Band gaps across crystals of space group R3m

For 8 crystals of space group R3m, band gaps were calculated with PBEsol using VASP. The results are tabulated below. The calculations use structures relaxed with PBE. The mean atomic mass is not a calculated result but follows from the formula.

```
crystal,mean atomic mass (u),band gap (eV)
CdSnBiP,118,0.0
Zn2Al2CdO6,36,0.7
CaPt3PbO8,74,0.4
CuSbSe2,86,0.0
Zn2Ga2CdO6,44,0.3
Al5As2P3,38,1.2
BaHf3O6,77,0.0
InBP2,47,0.0
```

Crystals with a larger band gap mostly have a lower mean atomic mass. CaPt3PbO8 departs from this. Its band gap is larger than that of Zn2Ga2CdO6 (0.4 eV against 0.3 eV), yet its mean atomic mass is higher (74 u against 44 u).